Computed values of maximum atomic spin moment and band gap on the k-point mesh for crystals that contain manganese

The following table contains maximum atomic spin moment and band gap on the k-point mesh for 8 crystals that contain manganese. The values were calculated with VASP 6.6.1 at the r2SCAN level. All crystal structures had first been relaxed with PBE+U before the values were calculated. Gaps under 0.1 eV are given as zero. No calculation is required for the mean atomic mass, which is determined by the formula.

```
crystal       structure  max. spin moment of an atom (μB)  gap on the k-point mesh (eV)  mean atomic mass (u)
Cs3MnCuO4          Cmcm                               3.6                           1.1                    65
Mn2Cu3SbO6         C2/m                               4.5                           0.7                    43
MnAl2BiO6            R3                               3.9                           0.0                    41
CsMnCuF6           C2/c                               3.7                           1.0                    41
KMnMo2O8           C2/m                               3.7                           1.0                    34
Mn2FeAs2O8       P2_1/c                               4.5                           0.5                    34
Li4Mn5Fe3O16         Cm                               4.1                           0.3                    26
NaMnOF3            P2_1                               2.9                           1.1                    25
```

The maximum atomic spin moment is mostly smaller where the band gap on the k-point mesh is larger. Against this trend, the maximum atomic spin moment of Mn2Cu3SbO6 (4.5 μB) is larger than that of MnAl2BiO6 (3.9 μB), even though the band gap on the k-point mesh of Mn2Cu3SbO6 (0.7 eV) is larger than that of MnAl2BiO6 (0.0 eV). A mean band gap on the k-point mesh of 0.9 eV is found for the 3 crystals that contain copper, compared with 0.6 eV for the remainder.